**Data for point defects in crystals that contain nitrogen: calculated defect formation energy, maximum shift of a host atom and outward shift of the neighbours**

We calculated the defect formation energy, maximum shift of a host atom and outward shift of the neighbours of 8 point defects in crystals that contain nitrogen with PET-OMat-S. The calculations were run in UPET, and the results are collected in the table below.

```
crystal    crystal structure                                                     defect  defect formation energy (eV)  max. shift of a host atom (Å)  mean outward shift of neighbours (Å)
Al2InN3                 P3m1                  N vacancy (site 3 of 6), cell of 35 atoms                           0.2                            0.2                                  -0.1
YAl2N3                 P-3m1                                Y vacancy, cell of 23 atoms                           6.1                            0.1                                   0.1
Zr3Ti5N4                Amm2          Ti-on-Zr antisite (site 2 of 3), cell of 24 atoms                           0.0                            0.1                                  -0.1
B2PN                     R3m                          B-on-P antisite, cell of 28 atoms                           1.1                            0.2                                  -0.2
W2MoN3                  P3m1                  W vacancy (site 1 of 4), cell of 47 atoms                           1.7                            0.1                                   0.0
ScInN2                    Cm                 Sc vacancy (site 2 of 3), cell of 35 atoms                           9.9                            0.3                                   0.2
Sc4InN5                 R-3m          In-on-Sc antisite (site 2 of 2), cell of 30 atoms                           4.6                            0.1                                   0.1
ScAl2GaN4                 Pm  N vacancy (next to 1 Al, 1 Ga and 2 Sc), cell of 31 atoms                           2.9                            0.2                                  -0.1
```

Broadly, the outward shift of the neighbours follows the defect formation energy: a higher defect formation energy mostly goes with a larger outward shift of the neighbours. One exception is the B-on-P antisite in B2PN. Its defect formation energy is higher than that of the Ti-on-Zr antisite in Zr3Ti5N4 (1.1 eV against 0.0 eV), yet its outward shift of the neighbours is smaller (-0.2 Å against -0.1 Å). Of the crystals listed, 3 contain scandium. Their mean defect formation energy is 5.8 eV, while that of the others is 1.8 eV. The highest defect formation energy in the table belongs to the Sc vacancy in ScInN2 (9.9 eV). The lowest defect formation energy belongs to the Ti-on-Zr antisite in Zr3Ti5N4 (0.0 eV). The defects are treated as neutral, and the pure elements serve as the source and sink of the exchanged atoms.